### Distance to the site's neighbours and change in volume per atom across point defects in crystals that contain gallium

This entry records distance to the site's neighbours and change in volume per atom for 11 point defects in crystals that contain gallium. None of the values are measured: each comes from an r2SCAN calculation in VASP 6.6.1.

| crystal | crystal structure | defect | mean distance to neighbours (Å) | change in volume (%) |
|---|---|---|---|---|
| AlGa7N8 | P3m1 | 14.3% Mg | 2.049 | 1.754 |
| AlGa3P2N2 | P3m1 | 25% S | 2.372 | 7.880 |
| GaIn3As2P2 | R3m | Si-doped, cell of 32 atoms | 2.477 | -0.275 |
| Ga2CdS4 | spinel | 25% Sb | 2.603 | 2.571 |
| Ga2TeS2 | I4_1md | Sn-doped, cell of 30 atoms | 2.682 | 2.109 |
| AlGa2Sb2As | P3m1 | Cd-doped, cell of 24 atoms | 2.715 | 0.957 |
| GaIn2Sb2As | Imm2 | 10% Cd | 2.745 | -0.705 |
| Ga2InSb2As | I-4m2 | Cd-doped, cell of 30 atoms | 2.752 | -0.379 |
| KGa3 | F222 | Hg-doped, cell of 24 atoms | 2.790 | 1.315 |
| Ga3SbAs2 | P3m1 | 16.7% Pb | 2.860 | 7.963 |
| GaIn4Sb5 | R3m | 20% Te | 2.936 | 3.912 |

Distance to the site's neighbours and change in volume per atom do not appear to be connected in any clear way across these crystals. Change in volume per atom runs from -0.705 % for GaIn2Sb2As with 10% Cd up to 7.963 % for Ga3SbAs2 with 16.7% Pb.